For 8 point defects in crystals that contain titanium I have put together the maximum gap near the Fermi level, change in volume per atom and distance to the site's neighbours below. None of these numbers are measured. They come from r2SCAN calculations run in VASP 6.6.1.

| crystal | crystal structure | defect | max. gap near the Fermi level (eV) | change in volume (%) | mean distance to neighbours (Å) |
|---|---|---|---|---|---|
| Ti2Si3C5 | P3m1 | V-doped, cell of 30 atoms | 1.3 | -0.942 | 1.9199 |
| Ba2SrTi3O9 | Amm2 | Fe-doped, cell of 30 atoms | 0.6 | -0.649 | 1.9833 |
| MgTiN2 | Pnma | O-doped, cell of 32 atoms | 1.2 | -0.073 | 2.1184 |
| SrTiO3 | cubic perovskite | H-doped, cell of 40 atoms | 2.4 | 0.170 | 2.0195 |
| SrTi2PbO6 | Pmm2 | 8.33% N | 0.8 | 0.455 | 2.0316 |
| PbTiO3 | P4mm | 16.7% In | 1.0 | 0.623 | 2.5822 |
| Ti3GeO8 | P2/m | 12.5% H | 2.1 | 0.755 | 2.0520 |
| Ba4Zr2HfTiO12 | I4mm | 8.33% N | 1.4 | 1.823 | 2.1627 |

The distance to the site's neighbours is largest for PbTiO3 with 16.7% In (2.5822 Å) and smallest for V-doped Ti2Si3C5 (1.9199 Å). As a rough guide, the crystals whose distance to the site's neighbours is larger are mostly also the ones whose change in volume per atom is larger. Compare O-doped MgTiN2 with SrTi2PbO6 with 8.33% N: the distance to the site's neighbours is 2.1184 Å for O-doped MgTiN2 and 2.0316 Å for SrTi2PbO6 with 8.33% N, so O-doped MgTiN2 has the larger distance to the site's neighbours. Even so, its change in volume per atom of -0.073 % is smaller than the 0.455 % of SrTi2PbO6 with 8.33% N.